The table below lists the minimum direct gap, maximum zone-centre phonon frequency without LO shift and mean nearest-neighbour distance of 11 crystals with the rock-salt structure. All values were calculated with LAK in VASP.

| crystal | minimum direct gap (eV) | max. phonon at Γ, no LO shift (cm⁻¹) | mean nearest-neighbour distance (Å) |
|---|---|---|---|
| ScN | 1.542 | 314.83 | 2.265 |
| SrS | 3.610 | 185.18 | 3.038 |
| CsI | 4.216 | 70.35 | 3.879 |
| CaS | 3.915 | 234.48 | 2.867 |
| BaSe | 2.711 | 105.64 | 3.368 |
| InN | 1.284 | 254.22 | 2.354 |
| CdO | 1.339 | 263.02 | 2.393 |
| BaS | 2.869 | 146.08 | 3.237 |
| AlN | 6.951 | 484.14 | 2.019 |
| CsCl | 5.300 | 115.56 | 3.482 |
| MgO | 5.946 | 400.26 | 2.102 |

There is a general tendency for the maximum zone-centre phonon frequency without LO shift to be lower where the mean nearest-neighbour distance is larger. Not every crystal fits this picture. For CdO the mean nearest-neighbour distance is 2.393 Å, which is larger than the 2.354 Å of InN, but for InN the maximum zone-centre phonon frequency without LO shift is 254.22 cm⁻¹, and that of CdO, 263.02 cm⁻¹, is higher. The series CaS 2.867 Å, SrS 3.038 Å, BaS 3.237 Å is instructive. Only one element changes, moving down a group of the periodic table, and the mean nearest-neighbour distance rises at every step. Among these crystals, the mean nearest-neighbour distance is largest for CsI and smallest for AlN, with values of 3.879 Å and 2.019 Å respectively.